Elastic constant C11 and mean nearest-neighbour distance of crystals of the CsCl type

Table 1 lists the elastic constant C11 and mean nearest-neighbour distance of 12 crystals of the CsCl type, calculated at the PW91 level with SIESTA.

```
crystal  C11 (GPa)  mean nearest-neighbour distance (Å)
AlIr        303.36                               2.6178
FeCo        276.98                               2.4695
CuPd        168.44                               2.6111
ZrCu        146.33                               2.8201
TiAu        137.15                               2.8313
MgAu        127.82                               2.8505
ZnAg        104.90                               2.7397
MgAg         85.52                               2.8786
LiHg         64.94                               2.8239
LaAg         57.03                               3.2854
LiAg         54.99                               2.7315
LiMg         40.13                               2.9749
```

Across the table, elastic constant C11 and mean nearest-neighbour distance broadly move in opposite directions. Exceptions do occur. MgAu has a higher elastic constant C11 than LiAg (127.82 GPa against 54.99 GPa), yet its mean nearest-neighbour distance is larger (2.8505 Å against 2.7315 Å). Of all entries, LaAg has the largest mean nearest-neighbour distance (3.2854 Å) and FeCo the smallest (2.4695 Å).